# Band gaps of crystals that contain fluorine

Below you'll find band gaps for 11 crystals that contain fluorine. These are calculated values. I used Quantum ESPRESSO with PBE. All crystal structures come from an earlier relaxation with r2SCAN. I didn't calculate the mean atomic mass. It's taken from the formula of each crystal.

```
crystal            mean atomic mass (u)  band gap (eV)
CaF2 (fluorite)                   26.02            7.4
Cs2SiF6 (Fm-3m)                   45.32            7.2
MgF2 (fluorite)                   20.77            6.6
NaF (rock salt)                   20.99            6.6
KAsF6 (R-3)                       28.50            5.6
NaSbF6 (Fm-3m)                    32.34            5.3
YOF (R-3m)                        41.30            5.0
Tl6SiGeF14 (Cmmm)                 72.41            3.6
Cs3BiAs2F18 (P-3)                 45.81            3.2
YSF (R-3m)                        46.65            3.1
YSeF (R-3m)                       62.29            2.7
```

For band gap, CaF2 is at the top with 7.4 eV. YSeF is at the bottom with 2.7 eV. Band gap and mean atomic mass tend to go opposite ways. Where the band gap is larger, the mean atomic mass is usually lower. KAsF6 and Cs2SiF6 are a counterexample. With 7.2 eV against 5.6 eV, Cs2SiF6 has the larger band gap. But its mean atomic mass is higher: 45.32 u, against 28.50 u for KAsF6. With PBE, band gaps usually come out smaller than the measured values.